The table below lists the mean nearest-neighbour distance, effective hole mass and effective electron mass of 7 crystals that contain tin, all calculated with vdW-DF-cx in SIESTA.

| crystal | mean nearest-neighbour distance (Å) | hole mass (mₑ) | electron mass (mₑ) |
|---|---|---|---|
| GeSnS2 (Cmc2_1) | 2.530 | 0.27 | 0.326 |
| ZnSnSeS (R3m) | 2.516 | 0.55 | 0.503 |
| GeSnO2 (Cmc2_1) | 2.033 | 1.07 | 0.321 |
| SnSiO4 (Cmmm) | 1.855 | 1.44 | 0.239 |
| MgSnO2 (P4mm) | 2.081 | 1.65 | 0.504 |
| Li2WSnO6 (R3) | 1.955 | 2.83 | 0.731 |
| Sc2GeSnO7 (Cm) | 1.907 | 4.24 | 0.502 |

A larger effective hole mass mostly goes together with a smaller mean nearest-neighbour distance in this table, although some crystals depart from this. Li2WSnO6 is an exception: its effective hole mass is larger than that of SnSiO4 (2.83 mₑ against 1.44 mₑ), yet its mean nearest-neighbour distance is larger, 1.955 Å against 1.855 Å. The mean nearest-neighbour distance spans a range from 1.855 Å for SnSiO4 up to 2.530 Å for GeSnS2.